Computed values of volume per atom, band gap and net spin moment per atom: crystals of space group P3m1 that contain oxygen

Listed below are 13 crystals of space group P3m1 that contain oxygen with their volume per atom, band gap and net spin moment per atom, as obtained from PBE calculations in the unnamed code. Mean atomic masses are taken from the formulas, not from the calculations.

```
crystal      volume per atom (Å³)  band gap (eV)  net moment per atom (μB)  mean atomic mass (u)
MgCo2O3                      11.8           0.00                       1.0                 31.69
ZnCuO2                       12.0           0.00                       0.1                 40.23
MgCd2CoO4                    14.3           0.00                       0.4                 46.51
MgCu5O6                      11.7           0.00                       0.1                 36.50
FeCuTeO                      17.3           0.00                       1.0                 65.75
LaY2TiO6                     13.5           0.00                       0.1                 46.06
CdCo3O4                      12.9           0.00                       1.1                 44.15
GaCuO2                       12.5           0.00                       0.0                 41.32
FeCuSO                       14.7           0.00                       1.1                 41.86
FeCuSeO                      15.7           0.00                       1.1                 53.59
LaErO3                       15.1           0.92                       0.6                 70.83
Gd3Sc4InO12                  12.6           2.03                       1.1                 47.92
LaGd3O6                      15.0           2.91                       2.1                 70.67
```

The table shows a tendency for the mean atomic mass to be higher in crystals whose volume per atom is larger. The tendency does not hold in every case. Compare FeCuSO and Gd3Sc4InO12: the former has the larger volume per atom (14.7 Å³ against 12.6 Å³), but its mean atomic mass is lower (41.86 u against 47.92 u). MgCu5O6 has the smallest volume per atom in the table, at 11.7 Å³. The largest volume per atom, 17.3 Å³, is found for FeCuTeO.